Crystals of two elements: densities

Below are calculated values of densities for 11 crystals of two elements. The calculations used BLYP in VASP 6.6.1. The mean atomic mass is not a calculated result. It follows from the formula.

```
crystal,structure,mean atomic mass (u),density (g/cm³)
PtRh,rock salt,149.0,13.50
PbSe,rock salt,143.1,7.38
Na3Bi,P6_3/mmc,69.5,3.56
In2O3,R-3c,55.5,6.72
MoSi2,P6_222,50.7,5.91
BAs,zinc blende,42.9,4.90
FeS2,Pnnm,40.0,4.55
MnF2,rutile,31.0,3.69
TiB2,P6/mmm,23.2,4.37
AlN,wurtzite,20.5,3.15
BN,zinc blende,12.4,3.40
```

The density is highest for PtRh, with 13.50 g/cm³. It is lowest for AlN, with 3.15 g/cm³. In this table, the mean atomic mass tends to be higher where the density is higher. Compare BAs with Na3Bi. The density of BAs is higher, at 4.90 g/cm³ versus 3.56 g/cm³. Its mean atomic mass, at 42.9 u versus 69.5 u, is lower all the same. Na3Bi is less dense than BAs although its atoms are heavier. The reason is volume. Each atom of Na3Bi occupies 32.45 Å³, each atom of BAs 14.54 Å³. Since density is mass over volume per atom, the extra room outweighs the extra mass.